We run PBE+U calculations in VASP on 16 crystals of four elements and collect their formation energy and band gap on the k-point mesh in the table below. A gap below 0.1 eV counts as zero. We don't compute the mean atomic mass. It follows directly from the chemical formula.

| crystal | formation energy (eV/atom) | mean atomic mass (u) | gap on the k-point mesh (eV) |
|---|---|---|---|
| Na6TiV2F18 (P-3m1) | -3.21 | 23 | 1.92 |
| CaSmCrO4 (Cmc2_1) | -3.17 | 44 | 3.30 |
| RbMnInF6 (Imma) | -2.95 | 41 | 2.29 |
| CaErMn2O5 (Pmc2_1) | -2.77 | 44 | 0.00 |
| VMnO2F4 (P3_1) | -2.61 | 27 | 1.40 |
| Ta2Mn2Fe2O9 (P-3c1) | -2.53 | 48 | 3.01 |
| Na2CrSiO5 (Pmmn) | -2.44 | 23 | 1.27 |
| VNiAgF6 (P321) | -2.40 | 37 | 1.95 |
| Ba2MnCoO5 (Ima2) | -2.34 | 52 | 0.46 |
| Ca2Mg2Fe9O17 (P1) | -2.08 | 30 | 0.89 |
| ErMn3Ni4O12 (Im-3) | -1.72 | 38 | 0.00 |
| VZn2SeO7 (P2_1) | -1.68 | 34 | 0.00 |
| VCu2AgO4 (C2/c) | -1.34 | 44 | 1.06 |
| GdZrCo12P7 (P-6) | -0.80 | 56 | 0.00 |
| Sr8CaEuSi6 (I4/m) | -0.41 | 66 | 0.00 |
| Eu2Au12As6P (P-3) | -0.18 | 150 | 0.00 |

Of all these crystals, Na6TiV2F18 shows the lowest formation energy at -3.21 eV/atom, while Eu2Au12As6P reaches -0.18 eV/atom, the highest formation energy here. Formation energy and band gap on the k-point mesh tend to pull in opposite directions here: a higher formation energy usually comes with a smaller band gap on the k-point mesh. VCu2AgO4 breaks this: its formation energy is -1.34 eV/atom against -2.77 eV/atom for CaErMn2O5, so it has the higher formation energy, yet its band gap on the k-point mesh of 1.06 eV is larger than the 0.00 eV of CaErMn2O5.